Table of densities of states near the Fermi level for crystals that contain tin

The table below lists densities of states near the Fermi level for 15 crystals that contain tin, calculated with LAK in VASP. The calculations used structures previously relaxed with r2SCAN. The mean atomic mass is not a calculated result. It follows from the formula.

```
crystal     structure  mean atomic mass (u)  DOS within 0.2 eV of the Fermi level (states/eV per atom)
CoNiAu2Sn4       P2/m                123.30                                                      0.427
In2Ni3Sn2        C2/m                 91.88                                                      0.419
Cu3Pd3Sn2        R-3m                 93.41                                                      0.283
Si3GeSnC3          Cm                 38.95                                                      0.046
Sn5Te4         I4/mmm                122.66                                                      0.367
PtSnTe4          P2/m                137.36                                                      0.403
ZrSnSe4          Cmmm                 87.64                                                      0.114
GeSn6C             Cm                 99.61                                                      0.162
Ni2AuSn         F-43m                108.27                                                      0.582
Cu2AgSn           R3m                 88.42                                                      0.209
Cu5PdSn2           Pm                 82.70                                                      0.286
NaNbSnBiO6      F-43m                 53.96                                                      0.161
Ge4SnC          I-4m2                 70.21                                                      0.122
InAuSn3            Cc                133.58                                                      0.340
CuSn2Pb2         Ccc2                143.07                                                      0.492
```

Density of states near the Fermi level is highest for Ni2AuSn (0.582 states/eV per atom) and lowest for Si3GeSnC3 (0.046 states/eV per atom). In most pairs of crystals, the one with the higher mean atomic mass also has the higher density of states near the Fermi level. An exception: PtSnTe4 has a mean atomic mass of 137.36 u against 108.27 u for Ni2AuSn, so the higher value, but a density of states near the Fermi level of 0.403 states/eV per atom against 0.582 states/eV per atom, which is lower. The same deviation appears for GeSn6C and Cu5PdSn2. With 99.61 u against 82.70 u, the mean atomic mass of GeSn6C is higher. Its density of states near the Fermi level, 0.162 states/eV per atom, is nevertheless lower than that of Cu5PdSn2, 0.286 states/eV per atom. Of the crystals, 3 contain germanium. Their density of states near the Fermi level averages 0.110 states/eV per atom, against 0.340 states/eV per atom for the remainder. These calculations do not show whether all of these crystals can be made. Some exist only on paper.